Calculated with r2SCAN in the unnamed plane-wave code, the maximum zone-centre phonon frequency without LO shift and minimum direct gap of 7 crystals that contain strontium are collected in the table below.

```
crystal,structure,"max. phonon at Γ, no LO shift (cm⁻¹)",minimum direct gap (eV)
SrCaSi,Pnma,245,0.7
SrZn2O3,Cmmm,595,1.7
SrBiSbO6,P312,643,2.5
SrTi2PbO6,P4mm,788,2.9
BaSrHfTiO6,F-43m,822,3.0
BaSrZr2O6,Fm-3m,828,3.8
SrWO4,I4_1/a,933,5.0
```

With 933 cm⁻¹, SrWO4 has the highest maximum zone-centre phonon frequency without LO shift listed, while SrCaSi has the lowest at 245 cm⁻¹. Minimum direct gap follows maximum zone-centre phonon frequency without LO shift exactly: ranked by either, the crystals stand in the same order.